Calculated density and longitudinal speed of sound, crystals of space group C2

Runs in UPET 0.3.1 with PET-OMat-S gave the density and longitudinal speed of sound of the 11 crystals of space group C2 listed in the table.

```
crystal         density (g/cm³)  longitudinal speed of sound (km/s)
Mg3ZnC4N8                  2.19                               6.228
Al3Mo3Si2Ge                6.26                               6.928
Cd2Ge2As3P                 5.09                               4.212
Ta2Mo8Si3Ge3               9.78                               5.941
NiPd5C2                    9.93                               4.664
SiGeSn2S8                  3.05                               3.261
LiAg3Pt2H4                10.24                               3.169
Ta4Nb2CN2                 12.74                               5.603
Ga4Co6GeSn3                8.43                               4.665
Ta3Nb3C2N4                10.53                               6.840
Cd2CuAg3Sn2Se8             5.50                               3.459
```

Al3Mo3Si2Ge came out with the highest longitudinal speed of sound (6.928 km/s), while LiAg3Pt2H4 had the lowest longitudinal speed of sound (3.169 km/s). In this table, knowing the density of a crystal said little about its longitudinal speed of sound. Mean longitudinal speed of sound: 6.224 km/s for the 3 crystals that contain nitrogen, 4.537 km/s for the others. The calculations left open whether each of these crystals can be made. Some were only ever described on paper.